The unnamed code was used with r2SCAN for all entries. The table holds maximum zone-centre phonon frequency without LO shift and formation energy. It covers 9 crystals of space group Immm.

| crystal | max. phonon at Γ, no LO shift (cm⁻¹) | formation energy (eV/atom) |
|---|---|---|
| Hf3TiO8 | 809 | -3.63 |
| Zr3SnO8 | 772 | -3.21 |
| Hf3WO8 | 781 | -3.19 |
| Hf2SiSnO8 | 829 | -2.96 |
| SrCa2O3 | 539 | -2.93 |
| KNa2Cl3 | 222 | -2.12 |
| KAg2Cl3 | 223 | -1.15 |
| Y3In2N5 | 587 | -1.13 |
| VCu2 | 265 | 0.12 |

The formation energy tends to go against the maximum zone-centre phonon frequency without LO shift. Crystals whose maximum zone-centre phonon frequency without LO shift is higher mostly have a formation energy that is lower. Hf2SiSnO8 and Zr3SnO8 break this trend. Hf2SiSnO8 has the higher maximum zone-centre phonon frequency without LO shift of the two, 829 cm⁻¹ against 772 cm⁻¹. Yet its formation energy is higher: -2.96 eV/atom against -3.21 eV/atom.